### Crystals of space group Pm: effective electron mass and minimum direct gap

The table below lists the effective electron mass and minimum direct gap of 11 crystals of space group Pm, calculated with mBJ in VASP 6.6.1. The structures used here come from an earlier relaxation with PBEsol, not with the method used for these values. Unlike the other columns, the mean atomic mass was not calculated but taken from the formula.

```
crystal      electron mass (mₑ)  mean atomic mass (u)  minimum direct gap (eV)
RbNaH2O2                   0.66                    24                     6.61
Si2GeSnO8                  0.39                    31                     4.00
Si2Ge3SnN8                 0.36                    36                     3.50
MgZn2CdO4                  0.36                    41                     2.53
Ge5SnN8                    0.28                    42                     2.83
NaTlH2O2                   0.75                    44                     3.29
HfGe5N8                    0.32                    47                     2.89
Mg3Zn3W2N8                 1.93                    47                     3.91
GeSn5N8                    0.20                    56                     1.41
Ag2TeH2O                   0.28                    60                     0.91
Ga2In2SbAs3                0.05                    89                     0.33
```

Looking down the columns, the crystals with the larger minimum direct gap usually also have the larger effective electron mass. Compare RbNaH2O2 and Mg3Zn3W2N8: the minimum direct gap is larger for RbNaH2O2 (6.61 eV, against 3.91 eV), but the effective electron mass is smaller (0.66 mₑ, against 1.93 mₑ). Mg3Zn3W2N8 has the largest effective electron mass in the table, 1.93 mₑ, and Ga2In2SbAs3 the smallest, 0.05 mₑ.